### Mean nearest-neighbour distance and density across a set of crystals that contain niobium

Using PET-MAD-S 1.6 in UPET 0.3.1, mean nearest-neighbour distance and density were calculated for 9 crystals that contain niobium, and the table gives the results. The column of mean atomic mass follows from the formula alone.

| crystal | structure | mean atomic mass (u) | mean nearest-neighbour distance (Å) | density (g/cm³) |
|---|---|---|---|---|
| Zr5Nb | Pmmm | 91.50 | 3.03 | 6.7 |
| TaNbTe8 | P422 | 129.47 | 2.90 | 7.1 |
| NbRh3 | Cu3Au type | 100.41 | 2.73 | 11.5 |
| TaNb4C5 | Amm2 | 61.26 | 2.26 | 8.7 |
| ZrNbN2 | R-3m | 53.04 | 2.25 | 7.7 |
| TaNb2N3 | Amm2 | 68.13 | 2.22 | 10.4 |
| NaNbN2 | R-3m | 35.98 | 2.20 | 5.0 |
| KLaNb2O6 | P4/mmm | 45.98 | 2.17 | 5.8 |
| TiTaNbN3 | C2/c | 60.62 | 2.13 | 9.8 |

Crystals with a higher mean atomic mass mostly have a larger mean nearest-neighbour distance as well, though not without exceptions. Compare TiTaNbN3 with NaNbN2: TiTaNbN3 has the higher mean atomic mass, 60.62 u against 35.98 u, and still its mean nearest-neighbour distance (2.13 Å) is smaller than that of NaNbN2 (2.20 Å). At the top of the range, Zr5Nb reaches a mean nearest-neighbour distance of 3.03 Å. At the bottom stands TiTaNbN3 with 2.13 Å.